For 16 point defects in crystals that contain cobalt, the change in volume per atom and distance to the site's neighbours given below were obtained from PET-OMAD-S calculations performed in UPET 0.3.1.

\begin{tabular}{lrrrr}
\hline
crystal & crystal structure & defect & change in volume (\%) & mean distance to neighbours (Å) \\
\hline
CoPtO2 & R-3m & Sb-doped, cell of 28 atoms & 4.9 & 2.03 \\
TaCo2Mo & Cmmm & 25\% Pd & 4.5 & 2.68 \\
CoNi3Si8 & Pmmm & Sn-doped, cell of 24 atoms & 3.4 & 2.45 \\
Co2CuS4 & spinel & 25\% Si & 2.5 & 2.28 \\
SrYCoO4 & I4mm & Ba-doped, cell of 35 atoms & 1.4 & 2.68 \\
Co2NiS4 & spinel & Cu-doped, cell of 28 atoms & 1.0 & 2.20 \\
Co4SiGe3 & R3 & Ga-doped, cell of 32 atoms & 0.7 & 2.63 \\
Al3Co & Cu3Au type & 25\% Ni & 0.6 & 2.68 \\
CoRuSi2 & P4/mmm & Ga-doped, cell of 32 atoms & 0.6 & 2.66 \\
TiCo2 & cubic Laves & Nb-doped, cell of 24 atoms & 0.5 & 2.76 \\
TiCoSi & P-62m & Nb-doped, cell of 27 atoms & 0.5 & 2.81 \\
TaCo2Ru & P4/mmm & 12.5\% Pd & 0.2 & 2.63 \\
InCoCuSb & Pmn2\_1 & Hg-doped, cell of 32 atoms & 0.0 & 2.64 \\
Zr6In2Co & P-62m & Hf-doped, cell of 27 atoms & -0.2 & 3.17 \\
Hf3Co2Si3 & Cmcm & 8.33\% Ti & -0.8 & 3.00 \\
ZrCo2 & cubic Laves & 12.5\% Nb & -0.9 & 2.81 \\
\hline
\end{tabular}

Among the entries, the largest change in volume per atom belongs to Sb-doped CoPtO2, at 4.9 %, and the smallest to ZrCo2 with 12.5% Nb, at -0.9 %. Crystals with a larger change in volume per atom tend to have a smaller distance to the site's neighbours. TaCo2Mo with 25% Pd and Ga-doped Co4SiGe3 depart from this tendency. TaCo2Mo with 25% Pd has the larger change in volume per atom (4.5 % against 0.7 %), yet its distance to the site's neighbours (2.68 Å) is larger than that of Ga-doped Co4SiGe3 (2.63 Å). A similar departure occurs for Ba-doped SrYCoO4 and TaCo2Ru with 12.5% Pd. Although Ba-doped SrYCoO4 has the larger change in volume per atom (1.4 %, compared with 0.2 % for TaCo2Ru with 12.5% Pd), the distance to the site's neighbours of Ba-doped SrYCoO4 is larger, at 2.68 Å against 2.63 Å.